Calculated maximum shift of a host atom and density of states near the Fermi level for point defects in crystals that contain tin

This page collects the calculated maximum shift of a host atom and density of states near the Fermi level of 13 point defects in crystals that contain tin, obtained with PBE+D3(BJ) in VASP.

```
crystal,crystal structure,defect,max. shift of a host atom (Å),DOS within 0.4 eV of the Fermi level (states/eV per atom)
Sn2TeSeS2,P3m1,"Sn vacancy (next to 3 Se and 3 Te), −0.75% biaxial strain in the (0001) plane, cell of 23 atoms",0.658,0.25
CdGe2SnTe2,R3m,"Ge vacancy (next to 1 Cd and 3 Ge), cell of 23 atoms",0.649,0.37
Sn4TeSe3S4,P3m1,"Se vacancy (site 2 of 3), cell of 35 atoms",0.576,0.17
PtSnSe4,P-3m1,"Pt interstitial, cell of 25 atoms",0.469,0.23
SnO,P4/nmm,"O interstitial, cell of 33 atoms",0.410,0.02
TaSnSe4,P-3m1,"Cu interstitial, cell of 25 atoms",0.327,0.38
TiSn2Se6,R-3,"Li interstitial, cell of 37 atoms",0.283,0.41
TiTaSnS6,P3m1,"Ti interstitial, cell of 37 atoms",0.280,0.45
TiSnSe4,P-3m1,"Ti interstitial, cell of 25 atoms",0.268,0.43
ReMoSn2S8,P3m1,"S vacancy (site 1 of 8), cell of 35 atoms",0.241,0.33
TaSnS4,P2/m,"Cu interstitial, cell of 25 atoms",0.239,0.32
CuSn3O4,P4mm,"O vacancy (next to 2 Cu), cell of 31 atoms",0.161,0.17
GeSnSe4,P-3m1,"Ge-on-Sn antisite, cell of 36 atoms",0.123,0.29
```

Across these crystals, density of states near the Fermi level and maximum shift of a host atom do not follow each other in any clear way. Mean maximum shift of a host atom: 0.628 Å for the 3 crystals that contain tellurium, 0.280 Å for the others.